For 11 crystals that contain oxygen we compute the effective electron mass, refractive index and minimum direct gap with PBE, using the unnamed plane-wave code, and collect the results in the table below. Before these calculations, we relax the crystal structures with PBEsol. The calculations do not produce the mean atomic mass. We obtain it from the formula.

```
crystal           electron mass (mₑ)  long-wavelength refractive index  minimum direct gap (eV)  mean atomic mass (u)
Li2SO4 (Fddd)                  0.630                               1.6                    6.300                  15.7
ZrO2 (I4_1/amd)                0.624                               2.1                    4.179                  41.1
HfO2 (I4_1/amd)                0.600                               2.0                    4.743                  70.2
Li2PNO2 (Cmc2_1)               0.593                               1.7                    5.926                  15.1
TiO2 (I4_1/amd)                0.585                               2.6                    2.479                  26.6
Na2SO4 (Fddd)                  0.528                               1.5                    5.231                  20.3
Ag2SO4 (Fddd)                  0.480                               1.9                    1.486                  44.5
Si3GeO8 (C2/m)                 0.440                               1.9                    3.902                  23.7
MgGeO3 (R-3)                   0.341                               1.9                    4.140                  29.0
MgSnO3 (R-3)                   0.296                               2.0                    3.006                  38.2
SnO2 (I4_1/amd)                0.221                               2.0                    1.955                  50.2
```

The minimum direct gap spans a range from 1.486 eV for Ag2SO4 to 6.300 eV for Li2SO4. The table shows a general tendency for the effective electron mass to rise as the minimum direct gap rises. Compare MgGeO3 with TiO2. The minimum direct gap of MgGeO3 is larger (4.140 eV against 2.479 eV), while its effective electron mass is smaller (0.341 mₑ against 0.585 mₑ). Consider ZrO2 and MgGeO3. Their minimum direct gap nearly coincides at 4.179 eV and 4.140 eV, while the effective electron mass takes the distinct values 0.624 mₑ and 0.341 mₑ.